The table below lists mean nearest-neighbour distance, minimum optical phonon frequency, maximum zone-centre phonon frequency without LO shift and shear modulus for 17 crystals of space group P2/m. All values were calculated at the PET-OMat-S level with UPET 0.3.1.

| crystal | mean nearest-neighbour distance (Å) | min. optical phonon at Γ (cm⁻¹) | max. phonon at Γ, no LO shift (cm⁻¹) | shear modulus (GPa) |
|---|---|---|---|---|
| Li4ScNbN4 | 2.050 | −181.54 | 655.5 | 109 |
| Zn2PbN2 | 2.119 | −237.60 | 630.7 | 42 |
| ZrTi2VN4 | 2.135 | −43.77 | 616.7 | 142 |
| HfTi2VN4 | 2.138 | −65.22 | 625.2 | 146 |
| YScGa2N4 | 2.213 | 65.11 | 615.7 | 56 |
| NiCuSe2S2 | 2.298 | 37.63 | 392.8 | 16 |
| YScIn2N4 | 2.328 | 101.92 | 572.8 | 85 |
| MnFe3 | 2.435 | 158.29 | 313.4 | 81 |
| ScAlSeS2 | 2.458 | 72.69 | 428.3 | 31 |
| MnFe2CoNi2 | 2.468 | 78.29 | 282.1 | 62 |
| TaNb2P3 | 2.500 | −126.48 | 418.6 | 66 |
| TiTa2VSi4 | 2.502 | −34.55 | 397.2 | 46 |
| Al3Cu2Ru5 | 2.574 | 89.80 | 333.8 | 82 |
| Co2CuAg | 2.583 | 71.96 | 271.0 | 55 |
| Fe2CoPd | 2.602 | 88.32 | 283.4 | 58 |
| Fe3Cu4Pd3Pt2 | 2.615 | 66.48 | 222.0 | 55 |
| Mg5Hg | 3.032 | 23.84 | 253.5 | 15 |

At the upper end of the maximum zone-centre phonon frequency without LO shift range is Li4ScNbN4 with 655.5 cm⁻¹. At the lower end is Fe3Cu4Pd3Pt2 with 222.0 cm⁻¹. In general, the mean nearest-neighbour distance is smaller where the maximum zone-centre phonon frequency without LO shift is higher. The relation is a tendency, not a rule. The tendency does not hold for ScAlSeS2 compared with NiCuSe2S2. With a higher maximum zone-centre phonon frequency without LO shift (428.3 cm⁻¹, against 392.8 cm⁻¹ for NiCuSe2S2), ScAlSeS2 has a larger mean nearest-neighbour distance, 2.458 Å against 2.298 Å. Where the table lists a negative phonon frequency, that frequency is imaginary, and the corresponding structure is not stable in this form.